The volume per atom, formation energy and maximum atomic spin moment shown below were not measured but calculated, with PBE in VASP, for 9 crystals of space group Cmcm that contain germanium. The mean atomic mass is listed only for comparison, since it can be found from the formula without any calculation.

<table>
<tr><th>crystal</th><th>mean atomic mass (u)</th><th>volume per atom (Å³)</th><th>formation energy (eV/atom)</th><th>max. spin moment of an atom (μB)</th></tr>
<tr><td>Ba2MnIr4Ge4</td><td>126.3</td><td>21.0</td><td>−0.488</td><td>4.0</td></tr>
<tr><td>La2MgCo4Ge4</td><td>75.3</td><td>17.7</td><td>−0.561</td><td>0.0</td></tr>
<tr><td>SrFeGe</td><td>72.0</td><td>24.3</td><td>−0.125</td><td>2.6</td></tr>
<tr><td>Ca3Co2Ge3</td><td>57.0</td><td>20.0</td><td>−0.468</td><td>0.0</td></tr>
<tr><td>Sc4Mn2Ni2Ge3</td><td>56.8</td><td>17.0</td><td>−0.455</td><td>2.8</td></tr>
<tr><td>Ca4Ni4Ge3</td><td>55.7</td><td>19.6</td><td>−0.521</td><td>0.0</td></tr>
<tr><td>V2Al5Ge5</td><td>50.0</td><td>16.7</td><td>−0.149</td><td>0.0</td></tr>
<tr><td>Co8GeP5</td><td>49.9</td><td>11.5</td><td>−0.425</td><td>0.0</td></tr>
<tr><td>Sc3Ni2Si2Ge</td><td>47.6</td><td>16.0</td><td>−0.877</td><td>0.0</td></tr>
</table>

There is a clear trend between the volume per atom and the mean atomic mass. On the whole, the crystals with a larger volume per atom also show a higher mean atomic mass. The comparison of Ca3Co2Ge3 with La2MgCo4Ge4 goes against the trend. Although Ca3Co2Ge3 has the larger volume per atom of the two, 20.0 Å³ rather than 17.7 Å³, its mean atomic mass is lower: 57.0 u against 75.3 u. Of all the crystals listed, SrFeGe has the largest volume per atom (24.3 Å³) and Co8GeP5 the smallest (11.5 Å³).